## Calculated outward shift of the neighbours, maximum shift of a host atom and defect formation energy for point defects in crystals that contain lithium

Listed below are 7 point defects in crystals that contain lithium together with their outward shift of the neighbours, maximum shift of a host atom and defect formation energy, each obtained from a SevenNet-0 calculation in SevenNet 0.13.0.

```
crystal,crystal structure,defect,mean outward shift of neighbours (Å),max. shift of a host atom (Å),defect formation energy (eV)
LiTa2AgO6,R3,"Ta vacancy (site 2 of 2), cell of 39 atoms",0.2,1.345,12.501
Na4LiF5,R-3m,"Na vacancy (site 1 of 2), cell of 29 atoms",0.2,0.174,5.252
Li2CdPd,Heusler,"Li vacancy, cell of 31 atoms",-0.2,0.479,0.688
Li2TaNbO6,R3,"Nb-on-Li antisite (site 1 of 2), cell of 40 atoms",0.0,0.181,2.244
Li2SiO3,Cmc2_1,"Li vacancy, cell of 47 atoms",0.2,0.269,4.678
LiCl,rock salt,"Li vacancy, cell of 31 atoms",0.1,0.076,3.713
NaLiAsPN4,I-4,"P-on-Li antisite, cell of 32 atoms",0.1,0.411,3.697
```

The highest defect formation energy in the table belongs to the Ta vacancy in LiTa2AgO6 (12.501 eV). The lowest defect formation energy belongs to the Li vacancy in Li2CdPd (0.688 eV). Crystals with a higher defect formation energy tend, on the whole, to have a larger outward shift of the neighbours as well.

All defects are taken as neutral, with energies referred to exchange of atoms with the pure elements.